Here we look at 16 point defects in crystals that contain arsenic. For each one, the substitution energy and distance to the site's neighbours were computed with PET-MAD-S 1.6, using UPET 0.3.1, and the results are collected in the table.

| crystal | crystal structure | defect | substitution energy (eV) | mean distance to neighbours (Å) |
|---|---|---|---|---|
| AlAs | NiAs type | Ga-doped, cell of 48 atoms | 0.72 | 2.667 |
| Ga2AsP | Cm | Sn-doped, +2% biaxial strain in the (010) plane, cell of 32 atoms | 0.90 | 2.568 |
| Ag3AsO4 | P-43n | Si-doped, cell of 32 atoms | −3.82 | 1.645 |
| AlGa5As2P4 | P3m1 | Pb-doped, cell of 36 atoms | 1.58 | 2.655 |
| Ga3AsP2 | Cmc2_1 | Si-doped, cell of 24 atoms | 0.83 | 2.331 |
| ZnGeAs2 | I-42d | Si-doped, cell of 40 atoms | −0.21 | 2.385 |
| ZnSiAs2 | R3m | Ag-doped, cell of 28 atoms | 1.57 | 2.490 |
| Ag3AsS4 | P-43m | Ge-doped, cell of 32 atoms | −1.06 | 2.230 |
| AlGaSbAs | R3m | Si-doped, cell of 28 atoms | 0.66 | 2.400 |
| In2AsP | R3m | Cd-doped, +3% biaxial strain in the (0001) plane, cell of 28 atoms | 0.82 | 2.639 |
| Cu3AsSe4 | I-42m | W-doped, cell of 32 atoms | −0.22 | 2.370 |
| GaIn2Sb2As | Pmn2_1 | Sn-doped, cell of 24 atoms | 1.20 | 2.719 |
| B6AsP5 | Cm | S-doped, cell of 24 atoms | 0.61 | 2.011 |
| BeGeAs2 | R3m | Si-doped, cell of 28 atoms | −0.25 | 2.378 |
| Al3Ga2Sb2As3 | R3m | Ge-doped, cell of 30 atoms | 1.58 | 2.513 |
| Al2AsP | R3m | Cd-doped, cell of 28 atoms | 1.56 | 2.564 |

Of all the crystals listed, Sn-doped GaIn2Sb2As has the largest distance to the site's neighbours and Si-doped Ag3AsO4 the smallest distance to the site's neighbours, with 2.719 Å and 1.645 Å. There is a tendency here, though not a strict law. A higher substitution energy generally goes with a larger distance to the site's neighbours. The trend breaks for Ag-doped ZnSiAs2 and Ga-doped AlAs: Ag-doped ZnSiAs2 has a higher substitution energy (1.57 eV, against 0.72 eV for Ga-doped AlAs), but the distance to the site's neighbours of Ag-doped ZnSiAs2 is smaller, at 2.490 Å against 2.667 Å.